## Computed minimum optical phonon frequency, mean nearest-neighbour distance and elastic constant C13 for crystals of space group P4/mmm

The table lists the minimum optical phonon frequency, mean nearest-neighbour distance and elastic constant C13 of 7 crystals of space group P4/mmm, calculated with EAM in LAMMPS.

| crystal | min. optical phonon at Γ (cm⁻¹) | mean nearest-neighbour distance (Å) | C13 (GPa) |
|---|---|---|---|
| FeCo2Cu | 190 | 2.53 | 129 |
| Fe8Co7Pd | 54 | 2.46 | 169 |
| Zr2CuPt | 107 | 2.82 | 126 |
| Fe2Co5Ni | 80 | 2.51 | 150 |
| Fe8Co7Ni | 56 | 2.45 | 164 |
| CoNi3 | 196 | 2.44 | 130 |
| Fe8Co7Pt | 50 | 2.45 | 177 |

In most cases, the elastic constant C13 is lower where the minimum optical phonon frequency is higher. The trend does not hold for CoNi3 and Zr2CuPt. Although the minimum optical phonon frequency of CoNi3 is higher (196 cm⁻¹ versus 107 cm⁻¹), its elastic constant C13, 130 GPa, is higher than that of Zr2CuPt, 126 GPa. Along the series Fe8Co7Ni 56 cm⁻¹, Fe8Co7Pd 54 cm⁻¹, Fe8Co7Pt 50 cm⁻¹, where one element moves down its group, the minimum optical phonon frequency falls at each step. At the extremes of minimum optical phonon frequency lie CoNi3, with 196 cm⁻¹, and Fe8Co7Pt, with 50 cm⁻¹.